# Table of bulk modulus and minimum optical phonon frequency for crystals that contain lithium

This page collects bulk modulus and minimum optical phonon frequency for 10 crystals that contain lithium. All values come from PET-MAD-S 1.6 calculations in UPET.

| crystal | structure | bulk modulus (GPa) | min. optical phonon at Γ (cm⁻¹) |
|---|---|---|---|
| LiGaF4 | P-43m | 48.9 | 138.8 |
| LiTa2SbN4 | I-4m2 | 206.9 | 100.9 |
| NaLi4F5 | R-3m | 66.0 | 99.9 |
| CsLiTeO4 | I-4 | 27.9 | 64.3 |
| LiIn3Sb2Te2 | P-4m2 | 32.2 | 37.9 |
| Rb2LiRhF6 | P-3m1 | 29.7 | 37.2 |
| LiZrPb2 | P4/nmm | 57.7 | 36.7 |
| Li9Ge4 | P6_3/mmc | 31.9 | 35.6 |
| CsRbLiInCl6 | F-43m | 24.7 | 28.9 |
| Li4PbSe2I2 | P4/mmm | 24.6 | 24.5 |

For minimum optical phonon frequency, the values run between 24.5 cm⁻¹ for Li4PbSe2I2 and 138.8 cm⁻¹ for LiGaF4. In most cases, a higher minimum optical phonon frequency goes together with a higher bulk modulus. One departure is seen for CsLiTeO4, whose minimum optical phonon frequency of 64.3 cm⁻¹ is higher than the 36.7 cm⁻¹ of LiZrPb2, while its bulk modulus of 27.9 GPa is lower than the 57.7 GPa of LiZrPb2. The tendency also fails for LiGaF4 and NaLi4F5. LiGaF4 reaches a higher minimum optical phonon frequency than NaLi4F5, 138.8 cm⁻¹ against 99.9 cm⁻¹, and still ends up with a lower bulk modulus: 48.9 GPa compared with 66.0 GPa. On average, the minimum optical phonon frequency comes to 92.0 cm⁻¹ for the 3 crystals that contain fluorine and to 47.0 cm⁻¹ for the rest. The minimum optical phonon frequency of LiTa2SbN4 (100.9 cm⁻¹) is close to that of NaLi4F5 (99.9 cm⁻¹), while their bulk moduli differ clearly: 206.9 GPa against 66.0 GPa.